The table collects the calculated mean nearest-neighbour distance and density of states near the Fermi level of 11 films that contain gold, obtained with PBEsol as implemented in VASP 6.6.1.

\begin{tabular}{lrrrr}
\hline
crystal & crystal structure & film & mean nearest-neighbour distance (Å) & DOS within 0.2 eV of the Fermi level (states/eV per atom) \\
\hline
AuSn(110) & CsCl type & 7.4 Å & 2.97 & 0.46 \\
Ag3Au2(0001) & – & 12 Å, Au at the surface & 2.86 & 0.30 \\
Ni4Au2SnSb(110) & – & 9 Å, Sb at the surface & 2.58 & 0.64 \\
AgAuPdSn(100) & Pmn2\_1 & 4.7 Å & 2.79 & 0.48 \\
TiAuPt2(110) & – & 8 Å, Ti at the surface & 2.70 & 0.85 \\
AlGaAu(001) & – & 9 Å, Ga at the surface & 2.74 & 0.33 \\
MgAg2Au3(11-20) & – & 9 Å, Mg at the surface & 2.78 & 0.30 \\
AuPt2(111) & – & 7 Å, Pt at the surface & 2.80 & 1.56 \\
CuAgAu(0001) & – & 13 Å, Au at the surface & 2.66 & 0.29 \\
Cu2Au2SnPb(001) & – & 13 Å, Pb at the surface & 2.70 & 0.42 \\
AuPd(11-20) & – & 8 Å, Au at the surface & 2.69 & 0.93 \\
\hline
\end{tabular}

The highest density of states near the Fermi level in the table is found for AuPt2(111) (1.56 states/eV per atom), and the lowest density of states near the Fermi level for CuAgAu(0001) (0.29 states/eV per atom). When the crystals are compared by density of states near the Fermi level, no consistent pattern in the mean nearest-neighbour distance emerges. A mean density of states near the Fermi level of 0.34 states/eV per atom is obtained for the 4 crystals that contain silver, and one of 0.74 states/eV per atom for the rest.